We calculated the mean nearest-neighbour distance and maximum atomic spin moment of 11 crystals that contain manganese at the LDA level with Quantum ESPRESSO. The values are listed in the table below.

| crystal | structure | mean nearest-neighbour distance (Å) | max. spin moment of an atom (μB) |
|---|---|---|---|
| Mn2CrAlN | P4/mmm | 2.000 | 0.96 |
| MnGe | P2_13 | 2.329 | 0.98 |
| Mn3ZnN | Pm-3m | 1.997 | 0.99 |
| TiMnPb2O6 | P4/mmm | 2.050 | 2.29 |
| Mn2FePt3 | Cmmm | 2.612 | 2.74 |
| Mn4Ni3Pd | Im-3m | 2.475 | 3.05 |
| V2MnCdO7 | C2 | 1.784 | 3.50 |
| V2Mn2O7 | C2/m | 1.789 | 3.52 |
| MnCdTe2 | P-3m1 | 2.834 | 3.81 |
| RbMnF3 | cubic perovskite | 2.231 | 4.01 |
| Mn2P2O7 | P2_1/c | 1.629 | 4.05 |

Within this set, the maximum atomic spin moment shows no systematic dependence on the mean nearest-neighbour distance. Mn2P2O7 shows the largest maximum atomic spin moment of all entries, 4.05 μB. At the other end of the range lies Mn2CrAlN, with 0.96 μB.